### Density, lattice parameter a and density of states near the Fermi level of crystals of space group R-3m

Here we have 6 crystals of space group R-3m, and for each one the table lists the density, lattice parameter a and density of states near the Fermi level, all calculated with revPBE in GPAW 26.7.0.

```json
[
  {"crystal": "Cd2TeSe", "density (g/cm³)": 6.70, "a (Å)": 4.209, "DOS within 0.2 eV of the Fermi level (states/eV per atom)": 0.31},
  {"crystal": "Al2AsP", "density (g/cm³)": 3.74, "a (Å)": 3.658, "DOS within 0.2 eV of the Fermi level (states/eV per atom)": 0.33},
  {"crystal": "TaCu", "density (g/cm³)": 12.70, "a (Å)": 2.815, "DOS within 0.2 eV of the Fermi level (states/eV per atom)": 0.77},
  {"crystal": "PtIr", "density (g/cm³)": 21.22, "a (Å)": 2.787, "DOS within 0.2 eV of the Fermi level (states/eV per atom)": 1.41},
  {"crystal": "AlNi", "density (g/cm³)": 5.54, "a (Å)": 2.747, "DOS within 0.2 eV of the Fermi level (states/eV per atom)": 0.42},
  {"crystal": "CuIr", "density (g/cm³)": 15.54, "a (Å)": 2.701, "DOS within 0.2 eV of the Fermi level (states/eV per atom)": 1.24}
]
```

Nothing in the table has a density of states near the Fermi level above that of PtIr, 1.41 states/eV per atom, or below that of Cd2TeSe, 0.31 states/eV per atom. There's a trend here: go to a higher density of states near the Fermi level and the density tends to be higher too. Take Al2AsP and Cd2TeSe, though. The density of states near the Fermi level of Al2AsP is higher, 0.33 states/eV per atom to 0.31 states/eV per atom, but its density, at 3.74 g/cm³, is lower than the 6.70 g/cm³ of Cd2TeSe.